## Crystals of three elements compared by effective electron mass and density

We start from 6 crystals of three elements. For each of them the table gives the effective electron mass and density, calculated at the RPBE level with SIESTA. One should expect RPBE to give volumes slightly above the measured ones. The densities are then slightly too low.

```
crystal  structure  electron mass (mₑ)  density (g/cm³)
AlInO3         R3c               0.265             5.86
ScInO3         R32               0.345             5.29
AlGaO3         R32               0.295             4.98
Ba2Br2O       Cmmm               0.718             4.53
ScAlO3        C2/m               1.465             3.40
Al6As5P       P31m               0.192             3.31
```

Knowing the density of a crystal here tells us little about its effective electron mass.